Below you will find 10 crystals of three elements, each with its volume per atom and density of states near the Fermi level. These numbers were calculated, not measured: the method is PBE, and the program is GPAW.

```
crystal            volume per atom (Å³)  DOS within 0.2 eV of the Fermi level (states/eV per atom)
PdPtCl8 (Imm2)                    23.98                                                      0.580
GaMo2C (P6_3/mmc)                 13.40                                                      0.588
PdPt3Si4 (Pm)                     15.35                                                      0.242
Ta3NbP4 (Pm)                      16.30                                                      0.395
Al6CoRh (P-6m2)                   14.89                                                      0.210
Ti2SiGe (P2/m)                    15.43                                                      0.596
Cd2TeSe (Amm2)                    28.27                                                      0.173
TiNiCu (I4mm)                     13.02                                                      0.488
ZrTa2C3 (P-3m1)                   11.75                                                      0.299
LiCuAu (Imma)                     16.63                                                      0.300
```

The volume per atom runs from 11.75 Å³ for ZrTa2C3 up to 28.27 Å³ for Cd2TeSe. The volume per atom does not follow the density of states near the Fermi level in any clear way for these crystals. PdPtCl8 and GaMo2C are close in density of states near the Fermi level, 0.580 states/eV per atom against 0.588 states/eV per atom, yet they differ clearly in volume per atom, 23.98 Å³ against 13.40 Å³.